This section reports calculated values of the shear modulus and lattice parameter a for 10 crystals with the rock-salt structure. All calculations were carried out in Quantum ESPRESSO 7.5 at the LDA level.

| crystal | shear modulus (GPa) | a (Å) |
|---|---|---|
| AuBr | 3.81 | 5.5633 |
| CaO | 86.95 | 4.7096 |
| BN | 358.51 | 3.4628 |
| TaP | 85.03 | 4.9816 |
| AgBr | 12.37 | 5.5872 |
| HgTe | 22.64 | 5.9490 |
| VC | 237.55 | 4.0884 |
| ScAs | 60.86 | 5.3573 |
| CuBr | 19.03 | 5.1842 |
| CdTe | 25.31 | 5.9195 |

The highest shear modulus in the table belongs to BN (358.51 GPa), whereas the lowest shear modulus is found for AuBr (3.81 GPa). Ordering the crystals by lattice parameter a shows that the shear modulus mostly runs the other way. Those with a larger lattice parameter a usually have a lower shear modulus. A counterexample is provided by HgTe and AuBr. The former has the larger lattice parameter a, 5.9490 Å as opposed to 5.5633 Å, but the higher shear modulus, 22.64 GPa as opposed to 3.81 GPa. The 3 crystals that contain bromine have a mean shear modulus of 11.74 GPa, compared with 125.26 GPa for the remaining ones.